### Computed substitution energy and density of states near the Fermi level for a set of point defects in crystals that contain boron

The table below lists the substitution energy and density of states near the Fermi level of 12 point defects in crystals that contain boron. All values were calculated with PBEsol in VASP 6.6.1.

| crystal | crystal structure | defect | substitution energy (eV) | DOS within 0.4 eV of the Fermi level (states/eV per atom) |
|---|---|---|---|---|
| YB4 | P4/mbm | Ca-doped, cell of 40 atoms | 1.09 | 0.123 |
| LaB6 | Pm-3m | C-doped, cell of 28 atoms | 1.35 | 0.135 |
| YB2C2 | P4/mbm | Ta-doped, cell of 40 atoms | 3.41 | 0.153 |
| InBP2 | R3m | Ge-doped, cell of 28 atoms | -0.20 | 0.164 |
| AlMoB | Cmcm | Ga-doped, cell of 30 atoms | 0.33 | 0.225 |
| SrHfB2C2 | P-3m1 | N-doped, cell of 24 atoms | 0.72 | 0.229 |
| CaB3C3 | R3m | Y-doped, cell of 28 atoms | -0.83 | 0.281 |
| RuB2 | Pmmn | Ni-doped, cell of 24 atoms | 1.46 | 0.305 |
| V3B2 | P4/mbm | Ta-doped, cell of 30 atoms | 0.36 | 0.398 |
| LuNi2B2C | I4/mmm | S-doped, cell of 30 atoms | 1.08 | 0.409 |
| CoCuBC | Amm2 | Ru-doped, cell of 32 atoms | 0.49 | 0.543 |
| FeCoB | Fmmm | Cu-doped, cell of 36 atoms | 0.94 | 0.877 |

Knowing the density of states near the Fermi level of a crystal in this table does not allow a reliable guess at its substitution energy. Of the crystals in the table, Ta-doped YB2C2 has the highest substitution energy, 3.41 eV, and Y-doped CaB3C3 has the lowest, -0.83 eV. We treat only neutral defects, and we compute their energies for atoms exchanged with the pure elements.